Calculated transverse speed of sound and Young's modulus for crystals of space group R3m

Calculations with PET-OMat-S, performed in UPET, provide the transverse speed of sound and Young's modulus of the 17 crystals of space group R3m tabulated below.

```
crystal       transverse speed of sound (km/s)  Young's modulus (GPa)
HfVWC2                                   3.291                    328
V2GaC                                    4.310                    285
Sc4AlIn2N7                               4.521                    282
Si5Ge3Sn3C5                              3.601                    156
Al3Ga2As2P3                              3.551                    110
Ga5As2P3                                 3.146                    108
Al4InAs2P3                               3.435                    100
Li2V3MnO8                                2.959                     92
Al4CoAs4Se                               2.819                     80
AlInAs2                                  2.592                     78
In5As4P                                  2.276                     68
VGaGeC                                   2.105                     67
Al2In3Sb2As3                             2.264                     63
AlInSbN                                  2.085                     61
GaIn2As2P5                               2.213                     55
Mg4Cd4Se3S5                              2.111                     45
Cd7Te5Se2                                1.592                     37
```

Among the entries, HfVWC2 has the highest Young's modulus, at 328 GPa, and Cd7Te5Se2 has the lowest Young's modulus, at 37 GPa. Ordering the crystals by Young's modulus shows that the transverse speed of sound mostly follows. Those with a higher Young's modulus usually have a higher transverse speed of sound. Against this tendency, HfVWC2 has a higher Young's modulus than Si5Ge3Sn3C5 (328 GPa and 156 GPa) but a lower transverse speed of sound (3.291 km/s and 3.601 km/s). For the rest of the table the mean Young's modulus is 91 GPa, whereas for the 4 crystals that contain carbon it is 209 GPa.

It should be kept in mind that not every crystal considered here is known to be synthesisable. Some exist only as calculated structures.